The data cover 6 crystals of space group P-43m that contain arsenic. Their band gap and lattice parameter a were computed in VASP at the HSE06 level.

\begin{tabular}{lrr}
\hline
crystal & band gap (eV) & a (Å) \\
\hline
Ga4As3P & 1.7 & 5.6218 \\
B4AsN3 & 1.6 & 3.9382 \\
B4As3N & 1.0 & 4.4981 \\
Ga3InAs4 & 0.9 & 5.7867 \\
Ga4SbAs3 & 0.8 & 5.7924 \\
Ga4BiAs3 & 0.3 & 5.8344 \\
\hline
\end{tabular}

Crystals with a larger lattice parameter a mostly have a smaller band gap. This is a tendency, and exceptions occur. Against the trend, the band gap of Ga4As3P is larger than that of B4AsN3, at 1.7 eV against 1.6 eV. This holds although the lattice parameter a of Ga4As3P is larger, at 5.6218 Å against 3.9382 Å.